## Table of change in volume per atom and distance to the site's neighbours for point defects in crystals that contain tantalum

Calculations with PET-OMat-S, carried out in UPET, gave the change in volume per atom and distance to the site's neighbours of 12 point defects in crystals that contain tantalum shown in the table.

| crystal | crystal structure | defect | change in volume (%) | mean distance to neighbours (Å) |
|---|---|---|---|---|
| Ta2O5 | Pbam | Mo-doped, cell of 28 atoms | -1.4 | 1.9231 |
| Ta | bcc | Cu-doped, cell of 32 atoms | -0.8 | 2.8253 |
| TaNbN | P3m1 | W-doped, cell of 27 atoms | -0.5 | 2.1588 |
| TaVP2 | C2 | 11.1% Fe | -0.3 | 2.4451 |
| TaNb3As2P2 | Cm | Ti-doped, cell of 24 atoms | -0.3 | 2.5694 |
| ZrTa2C3 | P-3m1 | N-doped, cell of 36 atoms | -0.2 | 2.3123 |
| TaCo6Mo | P4/mmm | Re-doped, cell of 32 atoms | -0.1 | 2.5134 |
| Ta2NbC2 | R-3m | Hf-doped, cell of 35 atoms | 0.6 | 2.2231 |
| TaCo3 | Cu3Au type | Mn-doped, cell of 32 atoms | 0.7 | 2.5925 |
| Ti2Ta2NbC5 | C2/m | 10% B | 0.8 | 2.2415 |
| Ta2Nb3N5 | P-6m2 | 20% C | 1.1 | 2.2439 |
| TaN | P6_3/mmc | 6.25% S | 2.7 | 2.3772 |

With 2.7 %, TaN with 6.25% S showed the largest change in volume per atom of all entries. At the other end, the change in volume per atom of Mo-doped Ta2O5 was -1.4 %. A comparison of the change in volume per atom with the distance to the site's neighbours revealed no systematic connection for these crystals. The mean change in volume per atom was 1.1 % among the 3 crystals that contain nitrogen and -0.1 % among those that did not.